Table of band gap, Young's modulus and lattice parameter b for crystals of space group Pm that contain fluorine

I used the unnamed code with PBEsol to calculate the band gap, Young's modulus and lattice parameter b of 6 crystals of space group Pm that contain fluorine, and the table lists the results.

```
crystal         band gap (eV)  Young's modulus (GPa)  b (Å)
Ca4BrClF6                 5.0                  53.40   3.84
Ca4Cl5F3                  4.8                  35.70   3.85
Ba4ClF7                   6.0                  25.75   4.19
Ba2SrPbI2Cl2F4            3.8                  39.83   4.25
Ba4Cl3F5                  5.6                  23.17   4.33
Ba4Cl5F3                  5.1                  31.56   4.49
```

A higher Young's modulus usually goes with a smaller band gap in this table. Ca4BrClF6 does not fit this tendency: its Young's modulus is higher than that of Ca4Cl5F3 (53.40 GPa against 35.70 GPa), yet its band gap is larger (5.0 eV against 4.8 eV). At 53.40 GPa, the Young's modulus of Ca4BrClF6 is the highest in the set. The lowest Young's modulus belongs to Ba4Cl3F5, with 23.17 GPa.

Band gaps calculated with PBEsol are usually smaller than measured ones.